Density of states near the Fermi level and mean nearest-neighbour distance across single layers that contain sulfur

The table lists the density of states near the Fermi level and mean nearest-neighbour distance of 10 single layers that contain sulfur, calculated with PBE in VASP 6.6.1.

| crystal | DOS within 0.2 eV of the Fermi level (states/eV per atom) | mean nearest-neighbour distance (Å) |
|---|---|---|
| CuS | 1.088 | 2.30 |
| ZrTiV2S8 | 0.503 | 2.40 |
| NbVS4 | 0.449 | 2.41 |
| W2SnSeS5 | 0.230 | 2.46 |
| TaNbS4 | 0.756 | 2.48 |
| TiSnSe2S2 | 0.220 | 2.54 |
| Ga2Hg2Se3S | 0.538 | 2.55 |
| NbSnSe2S2 | 0.459 | 2.57 |
| TaBiSe2S2 | 0.231 | 2.59 |
| NaGaSeS | 1.438 | 2.60 |

Across the table, the mean nearest-neighbour distance and the density of states near the Fermi level vary without a clear connection. The mean nearest-neighbour distance hardly separates TaBiSe2S2 (2.59 Å) from NaGaSeS (2.60 Å), while the density of states near the Fermi level does: 0.231 states/eV per atom against 1.438 states/eV per atom. At 1.438 states/eV per atom, the density of states near the Fermi level of NaGaSeS is the highest in the set. TiSnSe2S2 has the lowest, 0.220 states/eV per atom.